### Degree of spin polarisation near the Fermi level and density of states near the Fermi level of crystals of space group I4/mmm

We calculated the degree of spin polarisation near the Fermi level and density of states near the Fermi level of 12 crystals of space group I4/mmm with SCAN. The calculations were run in VASP 6.6.1. The results are in the table. The crystal structures were relaxed with PBEsol before these calculations. Unlike the other columns, the mean atomic mass is not calculated. It is taken from the formula.

\begin{tabular}{lrrr}
\hline
crystal & degree of spin polarisation (\%) & DOS within 0.2 eV of the Fermi level (states/eV per atom) & mean atomic mass (u) \\
\hline
Pr2CuO4 & 83.9 & 0.457 & 58.5 \\
Ce2SbO2 & 83.6 & 1.044 & 86.8 \\
Ce2BiO2 & 73.5 & 1.000 & 104.2 \\
Pr2AuO4 & 68.1 & 0.173 & 77.5 \\
La2NiO4 & 67.1 & 0.267 & 57.2 \\
BaMn2Bi2 & 51.4 & 0.730 & 133.0 \\
CsMn2P2 & 51.2 & 0.489 & 60.9 \\
BaMn2Sb2 & 39.0 & 0.696 & 98.1 \\
CeRu2Si2 & 37.9 & 0.798 & 79.7 \\
SrFePbBi & 32.9 & 0.839 & 139.9 \\
BaMn2As2 & 32.4 & 0.506 & 79.4 \\
BaMn2P2 & 19.9 & 0.526 & 61.8 \\
\hline
\end{tabular}

The highest degree of spin polarisation near the Fermi level belongs to Pr2CuO4, with 83.9 %. The lowest degree of spin polarisation near the Fermi level belongs to BaMn2P2, with 19.9 %. For these crystals, the mean atomic mass does not follow the degree of spin polarisation near the Fermi level in any clear way. Of the crystals in the table, 5 contain oxygen. On average, their degree of spin polarisation near the Fermi level is 75.2 %. For the remaining ones it is 37.8 %. We can follow one element down its group: BaMn2P2 19.9 %, BaMn2As2 32.4 %, BaMn2Sb2 39.0 %, BaMn2Bi2 51.4 %. The degree of spin polarisation near the Fermi level grows from each crystal to the next.